For 12 films with (11-20) faces that contain nitrogen, the density of states near the Fermi level and work function were calculated with PBE, using CP2K. The results are given in the table below. All calculations use crystal structures that had previously been relaxed with PBEsol.

| crystal | crystal structure | film | DOS within 0.2 eV of the Fermi level (states/eV per atom) | work function (eV) |
|---|---|---|---|---|
| WMoN2(11-20) | P-6m2 | 5.7 Å | 0.39 | 4.418 |
| TaN(11-20) | WC type | 4.4 Å | 1.06 | 4.204 |
| NbMoN2(11-20) | P-6m2 | 8.8 Å | 0.38 | 4.183 |
| TiMoN2(11-20) | P-6m2 | 7.1 Å | 0.65 | 4.011 |
| MoN(11-20) | P6_3/mmc | 5.7 Å | 0.57 | 3.978 |
| ZrHfN2(11-20) | P-6m2 | 7.9 Å | 0.53 | 3.828 |
| ZrMoN2(11-20) | P-6m2 | 8.8 Å | 0.50 | 3.810 |
| HfTiN2(11-20) | P-6m2 | 9.1 Å | 0.58 | 3.668 |
| TiNbCN(11-20) | R3m | 7.7 Å | 0.46 | 3.555 |
| TiN(11-20) | WC type | 10.1 Å | 0.65 | 3.500 |
| Ti2N(11-20) | R-3m | 4.5 Å | 1.06 | 3.192 |
| HfMoN2(11-20) | P-6m2 | 7.2 Å | 0.32 | 3.076 |

Within this table, the density of states near the Fermi level and the work function appear to be unrelated. Among these crystals, the work function of WMoN2(11-20) is the largest, at 4.418 eV. That of HfMoN2(11-20) is the smallest, at 3.076 eV.